Minimum optical phonon frequency and band gap across crystals that contain antimony

The table lists minimum optical phonon frequency and band gap for 8 crystals that contain antimony. We compute every value with PBE, running Quantum ESPRESSO.

| crystal | structure | min. optical phonon at Γ (cm⁻¹) | band gap (eV) |
|---|---|---|---|
| Ca2SbPO6 | Fm-3m | -208.5 | 2.05 |
| SbF3 | Fm-3m | -202.0 | 3.43 |
| Sr2AlSbO6 | Fm-3m | -101.6 | 1.84 |
| Ga4BiSb3 | P-4m2 | 36.4 | 0.00 |
| Ga2SbAs | P3m1 | 45.3 | 0.00 |
| TiCdSbN | P3m1 | 67.6 | 0.44 |
| TaNbSb2 | Imm2 | 100.8 | 0.00 |
| ScNiSb | half-Heusler | 195.4 | 0.27 |

When the minimum optical phonon frequency goes up, the band gap mostly goes down. Compare TiCdSbN with Ga4BiSb3. With 67.6 cm⁻¹ against 36.4 cm⁻¹, TiCdSbN has the higher minimum optical phonon frequency, yet its band gap of 0.44 eV comes out larger than the 0.00 eV we find for Ga4BiSb3.

Keep in mind that PBE usually underestimates band gaps compared with measurements. Check the signs in the phonon table. A negative entry means the frequency is imaginary, and with an imaginary frequency the structure cannot stay stable in this form. Whether all of these crystals can be made is something these calculations do not show. A few exist only on paper.